For this table we took 8 crystals of space group P4mm and ran G0W0@PBE calculations in VASP 6.6.1 to get their band gaps. Before any of this, the crystal structures had been relaxed with r2SCAN. We did not compute the mean atomic mass. We just read it off the chemical formula.

| crystal | band gap (eV) | mean atomic mass (u) |
|---|---|---|
| MgTiO3 | 4.571 | 24.03 |
| YScAl2N4 | 1.018 | 30.48 |
| YScGa2N4 | 1.341 | 41.17 |
| Y2ScInN4 | 0.956 | 49.20 |
| YScIn2N4 | 1.350 | 52.44 |
| Ba2TiSnO6 | 4.178 | 53.72 |
| CaTiPb2O6 | 1.415 | 59.83 |
| CaZrPb2O6 | 1.517 | 64.17 |

Looking down the band gap column, MgTiO3 came out on top with 4.571 eV, while Y2ScInN4 was at the other end with 0.956 eV. We looked for a link between mean atomic mass and band gap and, for these crystals, did not find a clear one. Swapping one element for the next one down its group, as in YScAl2N4 1.018 eV, YScGa2N4 1.341 eV, YScIn2N4 1.350 eV, raised the band gap at each step.